## Table of density, elastic constant C44 and transverse speed of sound for crystals that contain calcium

For 7 crystals that contain calcium, the density, elastic constant C44 and transverse speed of sound were calculated with SevenNet-0 in SevenNet 0.13.0 and are given in the table. The mean atomic mass is not a calculated result but follows from the formula.

| crystal | structure | mean atomic mass (u) | density (g/cm³) | C44 (GPa) | transverse speed of sound (km/s) |
|---|---|---|---|---|---|
| CaTa2O6 | Fm-3m | 55 | 6.617 | 69.2 | 3.972 |
| CaV2O6 | Fm-3m | 26 | 3.720 | 68.8 | 4.917 |
| Ca6TiO8 | Fm-3m | 28 | 3.219 | 63.6 | 4.374 |
| CaNb2O6 | Fm-3m | 36 | 4.199 | 59.1 | 4.670 |
| CaCuSi | P-62m | 44 | 3.896 | 38.8 | 2.738 |
| Ca2NbSnO6 | P4/mmm | 39 | 4.768 | 37.8 | 3.512 |
| RbCaCO3F | P-6m2 | 29 | 3.100 | 19.6 | 2.726 |

A tendency is seen for the elastic constant C44 to be higher in crystals whose transverse speed of sound is higher. This does not hold for CaNb2O6 and CaTa2O6. The transverse speed of sound of CaNb2O6 is higher, 4.670 km/s against 3.972 km/s, while its elastic constant C44 is lower, 59.1 GPa against 69.2 GPa. For CaV2O6 68.8 GPa, CaNb2O6 59.1 GPa, CaTa2O6 69.2 GPa, differing only in one element taken down a group, no consistent direction of the elastic constant C44 is found. An elastic constant C44 of 69.2 GPa is calculated for CaTa2O6, the highest value in the table. The lowest, 19.6 GPa, belongs to RbCaCO3F.